# Notes on formation energy, maximum atomic spin moment and volume per atom of crystals of space group P-1

I ran PBE+U calculations in VASP for 14 crystals of space group P-1 and collected their formation energy, maximum atomic spin moment and volume per atom in the table below.

| crystal | formation energy (eV/atom) | max. spin moment of an atom (μB) | volume per atom (Å³) |
|---|---|---|---|
| KLi4VO5 | -2.290 | 0.00 | 10.8 |
| Ba2NiSe3O9 | -1.997 | 1.80 | 17.1 |
| Na2CoRe2O8 | -1.913 | 2.52 | 12.8 |
| Cs4CoGe2O7 | -1.941 | 2.67 | 23.3 |
| CrCo6O8 | -1.399 | 2.88 | 10.2 |
| CsCrAs2O7 | -1.971 | 2.92 | 16.1 |
| Mn3Tl2O7 | -1.646 | 3.19 | 15.1 |
| KMnSe2O8 | -1.517 | 3.89 | 16.0 |
| LiFe2O3 | -1.783 | 4.23 | 9.9 |
| NbFeO4 | -2.514 | 4.29 | 13.3 |
| FeCu3Ag4F12 | -1.707 | 4.39 | 13.4 |
| Na2Mn3Ge5O14 | -2.075 | 4.60 | 14.0 |
| Sr2VMn2F12 | -3.442 | 4.66 | 15.3 |
| CaMnP2O7 | -2.915 | 4.67 | 12.4 |

Cs4CoGe2O7 has the largest volume per atom in the table, 23.3 Å³, and LiFe2O3 has the smallest volume per atom, 9.9 Å³. There is no clear tendency linking volume per atom and maximum atomic spin moment among these entries.